Calculated band gap and electron affinity of films with (0001) faces

Below are 11 films with (0001) faces with their band gap and electron affinity, each calculated with PBEsol using GPAW.

\begin{tabular}{lrrrr}
\hline
crystal & crystal structure & film & band gap (eV) & electron affinity (eV) \\
\hline
B6As(0001) & R-3m & 7.9 Å & 1.31 & 4.27 \\
Si5S2O8(0001) & – & 9 Å, S at the surface & 2.90 & 4.24 \\
Te(0001) & – & 12 Å, Te at the surface & 0.17 & 5.10 \\
Si2SO3(0001) & – & 7 Å, S at the surface & 2.87 & 4.28 \\
Al2O3(0001) & – & 11 Å, Al at the surface & 4.89 & 1.74 \\
CaSnO3(0001) & R-3 & 15.2 Å & 3.04 & 1.33 \\
Y2O3(0001) & R-3c & 10.0 Å & 2.45 & 1.13 \\
SiGe(0001) & R-3m & 6.4 Å, H-capped & 1.40 & 3.36 \\
Ge(0001) & P6\_3/mmc & 13.1 Å, H-capped & 0.20 & 4.12 \\
MgSnO3(0001) & R-3 & 14.1 Å & 2.94 & 3.22 \\
AlInTe3(0001) & R-3 & 19.5 Å & 0.15 & 5.09 \\
\hline
\end{tabular}

The electron affinity is largest for Te(0001), with 5.10 eV, and smallest for Y2O3(0001), with 1.13 eV. Crystals with a larger electron affinity mostly have a smaller band gap, though the trend is not strict. The trend does not hold for Si2SO3(0001) and Ge(0001). With 4.28 eV against 4.12 eV, Si2SO3(0001) has the larger electron affinity, and still its band gap, at 2.87 eV, is larger than that of Ge(0001), at 0.20 eV.